This brief covers 16 films that contain sulfur. The mean nearest-neighbour distance, band gap and ionisation energy in the table come from my PBE calculations in GPAW.

| crystal | crystal structure | film | mean nearest-neighbour distance (Å) | band gap (eV) | ionisation energy (eV) |
|---|---|---|---|---|---|
| ZnSO4(100) | I-4 | 10.0 Å | 1.5647 | 4.3 | 8.29 |
| CuBS2(110) | I-42d | 3.6 Å | 1.9280 | 2.1 | 5.84 |
| ZnS(110) | zinc blende | 3.9 Å | 2.2662 | 2.8 | 6.14 |
| Ga2SeS2(100) | Imm2 | 7.5 Å | 2.2836 | 2.2 | 6.16 |
| CuInS2(11-20) | P3m1 | 7.9 Å | 2.3380 | 0.4 | 4.92 |
| Zn2CdSeS2(100) | Imm2 | 6.0 Å | 2.3797 | 1.9 | 5.80 |
| ZnHgSeS(11-20) | R3m | 8.3 Å | 2.3984 | 1.2 | 5.76 |
| MgMnS2(010) | Cm | 5.5 Å | 2.3994 | 0.3 | 4.44 |
| ZnCd2S3(100) | I-4m2 | 8.1 Å | 2.4127 | 1.8 | 5.97 |
| Li2S(111) | antifluorite | 13.2 Å | 2.4579 | 3.6 | 4.64 |
| Li2ScBiS4(010) | C2/m | 5.7 Å | 2.4717 | 0.8 | 5.03 |
| BaAg2S2(11-20) | P-3m1 | 4.4 Å | 2.5934 | 1.2 | 3.92 |
| Cd2TeS(11-20) | – | 8 Å, Te at the surface | 2.5972 | 1.8 | 5.68 |
| Mg2TeS(001) | – | 12 Å, S at the surface | 2.6229 | 1.1 | 4.69 |
| SnPb2SeS2(11-20) | P3m1 | 6.4 Å | 2.6545 | 0.6 | 4.40 |
| PbS(10-10) | P6_3mc | 3.6 Å | 2.8090 | 0.8 | 4.24 |

The ionisation energy and the mean nearest-neighbour distance tend to move in opposite directions in this table. Compare Cd2TeS(11-20) with MgMnS2(010): Cd2TeS(11-20) has the higher ionisation energy (5.68 eV versus 4.44 eV), but a mean nearest-neighbour distance (2.5972 Å) that is larger than that of MgMnS2(010) (2.3994 Å).